Results for crystals of two elements: minimum direct gaps

This entry gives the calculated minimum direct gaps for 16 crystals of two elements, obtained with PBEsol in CP2K. The calculations use crystal structures relaxed beforehand with another method, r2SCAN+D3(BJ). The formula gives the mean atomic mass directly. It is not an outcome of the calculations.

| crystal | minimum direct gap (eV) | mean atomic mass (u) |
|---|---|---|
| CO2 (rutile) | 7.2 | 14.7 |
| CO2 (R-3c) | 6.9 | 14.7 |
| CO2 (Pnma) | 6.9 | 14.7 |
| CO2 (Pbcn) | 6.8 | 14.7 |
| CS2 (Pnma) | 3.0 | 25.4 |
| CS2 (R-3c) | 2.9 | 25.4 |
| CS2 (rutile) | 2.8 | 25.4 |
| CS2 (Pbcn) | 2.8 | 25.4 |
| Se2C (R-3c) | 2.2 | 56.7 |
| Se2C (Pnma) | 2.2 | 56.7 |
| Se2C (rutile) | 2.2 | 56.7 |
| Se2C (Pbcn) | 2.1 | 56.7 |
| Te2C (rutile) | 1.5 | 89.1 |
| Te2C (R-3c) | 1.2 | 89.1 |
| Te2C (Pnma) | 1.0 | 89.1 |
| Te2C (Pbcn) | 0.9 | 89.1 |

Of all entries, CO2 (rutile) has the largest minimum direct gap (7.2 eV) and Te2C (Pbcn) the smallest minimum direct gap (0.9 eV). The minimum direct gap and the mean atomic mass mostly run in opposite directions: a larger minimum direct gap usually comes with a lower mean atomic mass. The 4 crystals that contain oxygen have a mean minimum direct gap of 7.0 eV, the others a mean of 2.1 eV.